# Band gap and refractive index of crystals that contain lithium

This table contains 15 crystals that contain lithium with their band gap and refractive index, calculated with r2SCAN in the unnamed plane-wave code.

| crystal | structure | band gap (eV) | long-wavelength refractive index |
|---|---|---|---|
| Li2YSbTe4 | P2/m | 1.12 | 3.323 |
| LiTaCu2Te4 | P-42m | 1.25 | 2.565 |
| Li4Zn4As3P | P-43m | 1.37 | 3.131 |
| LiCoO2 | R-3m | 1.91 | 2.457 |
| LiTaCu2S4 | P-42m | 2.07 | 2.141 |
| Ca3LiMgB3N6 | R-3m | 2.62 | 2.040 |
| LiInS2 | I-42d | 2.71 | 2.148 |
| LiAgCl2 | Pmn2_1 | 2.87 | 1.720 |
| Li2Te | antifluorite | 2.94 | 2.135 |
| NaLiC2 | Imm2 | 3.80 | 1.646 |
| LiSbO3 | R-3 | 3.80 | 1.830 |
| LiTaO3 | R3c | 4.36 | 2.151 |
| LiAsO3 | R-3 | 4.60 | 1.827 |
| Cs2LiGaF6 | P-3m1 | 7.47 | 1.475 |
| Li4ClF3 | Pm-3m | 8.47 | 1.494 |

Of all entries, Li2YSbTe4 has the highest refractive index, at 3.323, and Cs2LiGaF6 the lowest, at 1.475. Refractive index and band gap tend to move in opposite directions across the table. One exception: refractive index is 2.151 for LiTaO3 and 2.040 for Ca3LiMgB3N6, while band gap is 4.36 eV for LiTaO3 and 2.62 eV for Ca3LiMgB3N6, so the band gap of LiTaO3 is larger despite its higher refractive index. The 3 crystals that contain tellurium have a mean refractive index of 2.674. For the others, the mean is 2.005.